Maximum atomic spin moment, distance to the site's neighbours, maximum gap near the Fermi level and change in volume per atom across point defects in crystals that contain boron

What follows is a table of 8 point defects in crystals that contain boron. The maximum atomic spin moment, distance to the site's neighbours, maximum gap near the Fermi level and change in volume per atom in it were calculated at the r2SCAN level with VASP.

```json
[
  {"crystal": "BaAlBO3F2", "crystal structure": "P-62c", "defect": "16.7% La", "max. spin moment of an atom (μB)": 0.64, "mean distance to neighbours (Å)": 2.855, "max. gap near the Fermi level (eV)": 7.13, "change in volume (%)": -0.68},
  {"crystal": "BPO4", "crystal structure": "I-4", "defect": "Hg-doped, cell of 48 atoms", "max. spin moment of an atom (μB)": 0.19, "mean distance to neighbours (Å)": 2.109, "max. gap near the Fermi level (eV)": 4.40, "change in volume (%)": 5.09},
  {"crystal": "AlBN2", "crystal structure": "P-4m2", "defect": "Pb-doped, cell of 32 atoms", "max. spin moment of an atom (μB)": 0.16, "mean distance to neighbours (Å)": 2.149, "max. gap near the Fermi level (eV)": 2.36, "change in volume (%)": 4.92},
  {"crystal": "AlBO3", "crystal structure": "R-3c", "defect": "4.17% P", "max. spin moment of an atom (μB)": 0.39, "mean distance to neighbours (Å)": 1.786, "max. gap near the Fermi level (eV)": 2.13, "change in volume (%)": 5.34},
  {"crystal": "CuBC4N4", "crystal structure": "P-43m", "defect": "Co-doped, cell of 40 atoms", "max. spin moment of an atom (μB)": 2.07, "mean distance to neighbours (Å)": 1.901, "max. gap near the Fermi level (eV)": 1.75, "change in volume (%)": -0.35},
  {"crystal": "CrBO3", "crystal structure": "R-3c", "defect": "H-doped, cell of 40 atoms", "max. spin moment of an atom (μB)": 3.32, "mean distance to neighbours (Å)": 1.254, "max. gap near the Fermi level (eV)": 1.24, "change in volume (%)": 1.06},
  {"crystal": "TlBS3", "crystal structure": "P2_1/c", "defect": "12.5% Si", "max. spin moment of an atom (μB)": 0.19, "mean distance to neighbours (Å)": 3.142, "max. gap near the Fermi level (eV)": 0.98, "change in volume (%)": 0.45},
  {"crystal": "RhBO3", "crystal structure": "R-3c", "defect": "Ru-doped, cell of 40 atoms", "max. spin moment of an atom (μB)": 0.82, "mean distance to neighbours (Å)": 2.041, "max. gap near the Fermi level (eV)": 0.80, "change in volume (%)": 0.25}
]
```

Of all the entries, H-doped CrBO3 has the smallest distance to the site's neighbours (1.254 Å), while TlBS3 with 12.5% Si has the largest (3.142 Å). Looking down the columns, crystals with a larger distance to the site's neighbours usually show a smaller maximum atomic spin moment. Compare BaAlBO3F2 with 16.7% La with Hg-doped BPO4. Although BaAlBO3F2 with 16.7% La has the larger distance to the site's neighbours, 2.855 Å against 2.109 Å, its maximum atomic spin moment of 0.64 μB is larger than that of Hg-doped BPO4, 0.19 μB.